The following table summarises mean nearest-neighbour distance and density for 6 crystals of space group I4/mmm that contain arsenic. The values were computed in MACE at the MACE-MPA-0 level.

```
crystal        mean nearest-neighbour distance (Å)  density (g/cm³)
Ba4BiSb2AsO12                               2.2246              6.8
LaFe2As2                                    2.4954              7.6
Al3InAs4                                    2.6411              5.2
Pb4As2O                                     2.6932              8.9
Ba4As2O                                     2.9348              5.0
Sn4As                                       3.1368              7.1
```

A clear connection between the mean nearest-neighbour distance and the density is not apparent in these data. The highest density in the table is found for Pb4As2O (8.9 g/cm³), the lowest for Ba4As2O (5.0 g/cm³).